# Ionisation energy and band gap of films that contain silicon

The 6 films that contain silicon in the table are listed with their ionisation energy and band gap. These were obtained from calculations with PBEsol+D3(BJ) in SIESTA. The structures used here are those relaxed with PBEsol.

\begin{tabular}{lrrrr}
\hline
crystal & crystal structure & film & ionisation energy (eV) & band gap (eV) \\
\hline
Sr2Si(110) & Pnma & 4.3 Å & 1.2 & 0.384 \\
ZnSiCS(11-20) & R3m & 6.6 Å & 4.9 & 1.085 \\
Si3N4(0001) & P6\_3/m & 7.3 Å & 5.7 & 1.776 \\
SiGeO4(010) & Cmmm & 9.2 Å & 7.5 & 1.976 \\
Si2N2O(010) & Cmc2\_1 & 8.3 Å & 6.6 & 3.010 \\
SiO2(110) & C222\_1 & 4.4 Å & 8.4 & 5.659 \\
\hline
\end{tabular}

In most cases, a crystal whose band gap is larger also has a higher ionisation energy. Si2N2O(010) and SiGeO4(010) run against this tendency. Si2N2O(010) has the larger band gap, 3.010 eV against 1.976 eV, but its ionisation energy, 6.6 eV, is lower than the 7.5 eV of SiGeO4(010). Mean band gap: 3.548 eV for the 3 crystals that contain oxygen, 1.082 eV for the rest.